**Crystals that contain gold: degree of spin polarisation near the Fermi level, formation energy and maximum atomic spin moment**

Quantum ESPRESSO calculations with LDA provided the degree of spin polarisation near the Fermi level, formation energy and maximum atomic spin moment of the 6 crystals that contain gold in the table. The mean atomic mass given in the table derives from the formula alone.

| crystal | degree of spin polarisation (%) | formation energy (eV/atom) | mean atomic mass (u) | max. spin moment of an atom (μB) |
|---|---|---|---|---|
| VAuC2O6 (R-3) | 100 | -1.44 | 36.79 | 1.5 |
| La2Mn3AuSi4 (P-4m2) | 15 | -0.53 | 75.19 | 1.8 |
| Mn6ZnAuN2 (P4/mmm) | 7 | -0.32 | 62.00 | 2.5 |
| MnAuC2O6 (R-3) | 100 | -1.25 | 37.19 | 3.3 |
| Mn2FeAuO4 (Pmmm) | 43 | -0.90 | 53.34 | 3.7 |
| TiMn2AuO4 (Pmmm) | 61 | -1.49 | 52.34 | 3.9 |

The degree of spin polarisation near the Fermi level tends to fall as the mean atomic mass rises across the table. Although La2Mn3AuSi4 has a higher mean atomic mass than Mn6ZnAuN2 (75.19 u and 62.00 u), its degree of spin polarisation near the Fermi level of 15 % is higher than the 7 % of Mn6ZnAuN2.